## Computed outward shift of the neighbours, maximum shift of a host atom and defect formation energy for point defects in crystals that contain gold

The table below lists the outward shift of the neighbours, maximum shift of a host atom and defect formation energy of 17 point defects in crystals that contain gold. I calculated all values with SevenNet-0 in SevenNet.

```json
[
  {"crystal": "Na4AuPd3Pb4", "crystal structure": "C222", "defect": "Pd-on-Na antisite, cell of 24 atoms", "mean outward shift of neighbours (Å)": -0.081, "max. shift of a host atom (Å)": 0.58, "defect formation energy (eV)": 0.62},
  {"crystal": "In4Au", "crystal structure": "I4/mmm", "defect": "In vacancy (12-fold site), cell of 24 atoms", "mean outward shift of neighbours (Å)": -0.019, "max. shift of a host atom (Å)": 0.56, "defect formation energy (eV)": 0.08},
  {"crystal": "CaAl9CoAu", "crystal structure": "P-6m2", "defect": "Co-on-Al antisite (10-fold site), cell of 24 atoms", "mean outward shift of neighbours (Å)": -0.167, "max. shift of a host atom (Å)": 0.43, "defect formation energy (eV)": -0.36},
  {"crystal": "RbAuSe", "crystal structure": "Cmcm", "defect": "Rb vacancy, +1.6% biaxial strain in the (100) plane, cell of 23 atoms", "mean outward shift of neighbours (Å)": -0.037, "max. shift of a host atom (Å)": 0.42, "defect formation energy (eV)": 1.80},
  {"crystal": "AuPdSn8", "crystal structure": "C222", "defect": "Sn vacancy (site 1 of 2), cell of 29 atoms", "mean outward shift of neighbours (Å)": 0.123, "max. shift of a host atom (Å)": 0.33, "defect formation energy (eV)": 0.34},
  {"crystal": "Na2AuSn", "crystal structure": "F-43m", "defect": "Au-on-Na antisite (next to 4 Na and 4 Sn), cell of 32 atoms", "mean outward shift of neighbours (Å)": -0.143, "max. shift of a host atom (Å)": 0.27, "defect formation energy (eV)": -0.27},
  {"crystal": "Li2AlAuAs2", "crystal structure": "R3m", "defect": "Au-on-Al antisite, cell of 24 atoms", "mean outward shift of neighbours (Å)": 0.079, "max. shift of a host atom (Å)": 0.24, "defect formation energy (eV)": 0.21},
  {"crystal": "CaAl8Au4Si", "crystal structure": "P4mm", "defect": "Au vacancy (site 1 of 4), cell of 27 atoms", "mean outward shift of neighbours (Å)": -0.177, "max. shift of a host atom (Å)": 0.18, "defect formation energy (eV)": 1.98},
  {"crystal": "CuAu7", "crystal structure": "C2/m", "defect": "Au vacancy (site 3 of 4), cell of 23 atoms", "mean outward shift of neighbours (Å)": -0.052, "max. shift of a host atom (Å)": 0.16, "defect formation energy (eV)": 0.43},
  {"crystal": "LaAuGe", "crystal structure": "P6_3mc", "defect": "Ge vacancy, cell of 23 atoms", "mean outward shift of neighbours (Å)": -0.156, "max. shift of a host atom (Å)": 0.16, "defect formation energy (eV)": 1.49},
  {"crystal": "YAuO2", "crystal structure": "P6_3/mmc", "defect": "Au vacancy, −1.5% biaxial strain in the (0001) plane, cell of 31 atoms", "mean outward shift of neighbours (Å)": 0.127, "max. shift of a host atom (Å)": 0.13, "defect formation energy (eV)": -0.04},
  {"crystal": "Zr2AuIrSn2", "crystal structure": "R3m", "defect": "Sn vacancy (10-fold site), cell of 23 atoms", "mean outward shift of neighbours (Å)": -0.046, "max. shift of a host atom (Å)": 0.12, "defect formation energy (eV)": 2.79},
  {"crystal": "Al5Ga3Au4", "crystal structure": "P-43m", "defect": "Ga-on-Au antisite, cell of 24 atoms", "mean outward shift of neighbours (Å)": 0.042, "max. shift of a host atom (Å)": 0.12, "defect formation energy (eV)": 1.08},
  {"crystal": "Sr2AgAuP2", "crystal structure": "P-6m2", "defect": "P-on-Ag antisite, cell of 24 atoms", "mean outward shift of neighbours (Å)": -0.040, "max. shift of a host atom (Å)": 0.11, "defect formation energy (eV)": 0.38},
  {"crystal": "Al4CuAu", "crystal structure": "I422", "defect": "Cu-on-Au antisite, cell of 24 atoms", "mean outward shift of neighbours (Å)": -0.095, "max. shift of a host atom (Å)": 0.11, "defect formation energy (eV)": 0.33},
  {"crystal": "ZnAu", "crystal structure": "CsCl type", "defect": "Au vacancy, cell of 31 atoms", "mean outward shift of neighbours (Å)": -0.084, "max. shift of a host atom (Å)": 0.08, "defect formation energy (eV)": 0.27},
  {"crystal": "Au2O", "crystal structure": "Pn-3m", "defect": "Au vacancy, cell of 23 atoms", "mean outward shift of neighbours (Å)": 0.041, "max. shift of a host atom (Å)": 0.06, "defect formation energy (eV)": -0.12}
]
```

In this table I find no clear relation between the defect formation energy and the outward shift of the neighbours.

All defects here are neutral. Their energies refer to atoms exchanged with the pure elements.